## Computed formation energy, mean nearest-neighbour distance and density of crystals that contain gallium

We look at 19 crystals that contain gallium in this table. The formation energy, mean nearest-neighbour distance and density were calculated with vdW-DF3-opt1, using Quantum ESPRESSO. Mean atomic mass comes straight from the chemical formula, not from the calculations.

```
crystal      structure  formation energy (eV/atom)  mean nearest-neighbour distance (Å)  density (g/cm³)  mean atomic mass (u)
GaN           wurtzite                     -0.6317                                 1.95              6.1                    42
Al3GaRu2            C2                     -0.6184                                 2.57              7.0                    59
LaAlGa           P-6m2                     -0.6118                                 2.78              5.4                    79
GaN           P4_2/mnm                     -0.5710                                 1.92              5.8                    42
Ga2TeSeS            Cc                     -0.5401                                 2.39              4.7                    76
GaAlP2           I-42d                     -0.5259                                 2.37              3.2                    40
Al2GaAg3Se6         C2                     -0.4925                                 2.47              5.2                    77
AgGaS2            P3m1                     -0.4784                                 2.44              5.4                    60
Al3GaOs2            C2                     -0.4424                                 2.58             10.5                    89
AgGaS2             R3m                     -0.4400                                 2.43              5.3                    60
GaAlAs2          I-42d                     -0.4037                                 2.46              4.5                    62
Ga2GeSe          I-42d                     -0.2900                                 2.45              5.1                    73
Ga4SiGeSe2         I-4                     -0.2666                                 2.43              4.8                    67
GaN          rock salt                     -0.1810                                 2.12              7.3                    42
GaIn6Sb7            R3                     -0.0774                                 2.77              5.6                   115
GaCu7            Fm-3m                     -0.0495                                 2.55              9.1                    64
GaN          NiAs type                     -0.0424                                 2.14              7.1                    42
GaB2SbP2          P3m1                      0.0306                                 2.12              4.6                    46
AlGaBi2          I-42d                      0.0537                                 2.75              6.7                   129
```

LaAlGa has the largest mean nearest-neighbour distance in the table, at 2.78 Å. GaN (P4_2/mnm) has the smallest mean nearest-neighbour distance, at 1.92 Å. Compare the mean atomic mass with the mean nearest-neighbour distance. On the whole, a higher mean atomic mass comes with a larger mean nearest-neighbour distance. Compare Ga2TeSeS with Al3GaRu2. The mean atomic mass is 76 u for Ga2TeSeS and 59 u for Al3GaRu2. By the tendency, you would expect the opposite of what we find: the mean nearest-neighbour distance of Ga2TeSeS is smaller, 2.39 Å against 2.57 Å.